For 11 films with (0001) faces, the density of states near the Fermi level and maximum atomic spin moment given below were obtained from LDA calculations performed with Quantum ESPRESSO. The structures entering these calculations had been optimized with PBEsol.

| crystal | crystal structure | film | DOS within 0.2 eV of the Fermi level (states/eV per atom) | max. spin moment of an atom (μB) |
|---|---|---|---|---|
| Fe2O3(0001) | R-3c | 6.6 Å | 0.86 | 2.97 |
| FeRh(0001) | – | 9 Å, Fe at the surface | 1.65 | 2.73 |
| FeRu2(0001) | – | 13 Å, Fe at the surface | 1.38 | 2.47 |
| FeCoNi(0001) | – | 12 Å, Fe at the surface | 1.43 | 2.28 |
| Co2Ni(0001) | CdI2 type | 12.0 Å | 1.19 | 1.78 |
| CoNi2(0001) | – | 12 Å, Ni at the surface | 1.31 | 1.75 |
| Co3Ir2(0001) | – | 10 Å, Ir at the surface | 1.13 | 1.68 |
| CoNiCu(0001) | – | 12 Å, Cu at the surface | 1.04 | 1.63 |
| VSi2(0001) | – | 8 Å, V at the surface | 0.90 | 0.40 |
| Ti6SnPb(0001) | – | 10 Å, Sn at the surface | 1.52 | 0.22 |
| HfTi6In(0001) | – | 9 Å, In at the surface | 1.62 | 0.04 |

Among the crystals considered, FeRh(0001) has the highest density of states near the Fermi level (1.65 states/eV per atom) and Fe2O3(0001) the lowest (0.86 states/eV per atom). Within this set, the density of states near the Fermi level does not vary in any consistent way with the maximum atomic spin moment.